Crystals that contain aluminium: shear modulus, transverse speed of sound and phonon-limited hole mobility at 300 K

Table 1 lists the shear modulus, transverse speed of sound and phonon-limited hole mobility at 300 K of 6 crystals that contain aluminium, calculated at the r2SCAN level with VASP 6.6.1. For the mobility, the bands were fitted to HSE06 in VASP, and the electron–phonon couplings come from a GGA in Quantum ESPRESSO.

```
crystal,structure,shear modulus (GPa),transverse speed of sound (km/s),hole mobility at 300 K (cm²/(V s))
AlCdAsSe,R3m,28.40,2.4,140.8
Al3AsP2,I-4m2,49.81,4.2,150.6
AlIn2P3,P3m1,39.16,3.1,180.6
Al3GaSb4,P-43m,32.65,2.7,545.3
AlGa2P3,I-4m2,54.51,3.9,180.9
Al3SbAs2,I-4m2,40.08,3.2,569.0
```

Al3AsP2 shows the highest transverse speed of sound in the set, 4.2 km/s, and AlCdAsSe the lowest, 2.4 km/s. Across the table, shear modulus and transverse speed of sound broadly rise together. For AlGa2P3 and Al3AsP2, the trend does not hold: the shear modulus is 54.51 GPa for AlGa2P3 and 49.81 GPa for Al3AsP2, whereas the transverse speed of sound is 3.9 km/s and 4.2 km/s, respectively, so the transverse speed of sound of AlGa2P3 is lower. A mean transverse speed of sound of 3.7 km/s is found for the 3 crystals that contain phosphorus, and one of 2.8 km/s for all others.